Calculations with SevenNet-l3i5 in SevenNet yield the elastic constant C12, Young's modulus and elastic constant C13 of the 12 crystals of space group P6_3/mmc in the table.

```
crystal	C12 (GPa)	Young's modulus (GPa)	C13 (GPa)
CoPtSi	272	152.4	222.3
CoPdSi	228	134.6	157.0
Zn2Al2O5	158	158.7	102.4
Ti3GaN2	149	254.6	144.5
Ta2Al3Ir	141	157.6	143.8
Ti3AlN2	140	250.9	112.9
Ti3InN2	113	213.7	101.6
TiAg3	95	70.6	77.8
ScAlSe3	66	54.5	45.1
NaCuAs	61	46.1	18.4
LiSmO2	59	65.1	43.3
Li3Ag	25	22.8	16.0
```

Crystals with a higher Young's modulus tend to have a higher elastic constant C13 as well. An exception is Ti3AlN2: its Young's modulus is higher than that of CoPtSi (250.9 GPa against 152.4 GPa), yet its elastic constant C13 is lower (112.9 GPa against 222.3 GPa). Ti3InN2 likewise departs from the trend. With a higher Young's modulus than CoPdSi (213.7 GPa against 134.6 GPa), it has an elastic constant C13 that is lower, 101.6 GPa against 157.0 GPa. The Young's modulus ranges from 22.8 GPa for Li3Ag to 254.6 GPa for Ti3GaN2.